# Crystals of space group R3, with density and volume per atom

We calculated the density and volume per atom of 15 crystals of space group R3 with PET-OMAD-S, using UPET 0.3.1. The table collects the results. The mean atomic mass is not a calculated result. It follows from the formula.

\begin{tabular}{lrrr}
\hline
crystal & mean atomic mass (u) & density (g/cm³) & volume per atom (Å³) \\
\hline
Al5BN6 & 19 & 3.31 & 9.613 \\
ScAlGa2O6 & 31 & 5.19 & 9.826 \\
Sc2AlInO6 & 33 & 4.96 & 10.968 \\
NaLiTaNbO6 & 40 & 5.86 & 11.335 \\
Ga3InO6 & 42 & 6.69 & 10.422 \\
Ba2SrAl3Si3H3 & 44 & 3.72 & 19.721 \\
AlIn3O6 & 47 & 6.71 & 11.570 \\
Ga2InN3 & 49 & 6.45 & 12.704 \\
Cd2Ge2N3Cl3 & 52 & 5.21 & 16.522 \\
MgZnW2O6 & 55 & 8.72 & 10.533 \\
Al2Se3 & 58 & 3.97 & 24.314 \\
Ta3MoO6 & 73 & 11.00 & 11.090 \\
Pd4Se5S3 & 76 & 6.89 & 18.415 \\
Pt3TeSe3S2 & 113 & 9.29 & 20.137 \\
InAu4Sb & 171 & 14.45 & 19.616 \\
\hline
\end{tabular}

The volume per atom ranges from 9.613 Å³ for Al5BN6 up to 24.314 Å³ for Al2Se3. Crystals with a larger volume per atom mostly have a higher mean atomic mass too. Ba2SrAl3Si3H3 and Ta3MoO6 go against this. Ba2SrAl3Si3H3 has the larger volume per atom, 19.721 Å³ to 11.090 Å³, while its mean atomic mass of 44 u is lower than the 73 u of Ta3MoO6. Same volume per atom within a small margin, 19.721 Å³ for Ba2SrAl3Si3H3 and 19.616 Å³ for InAu4Sb, but a clear gap in mean atomic mass: 44 u and 171 u.

Whether all of these crystals can be made is not something these calculations show. Some are known only on paper.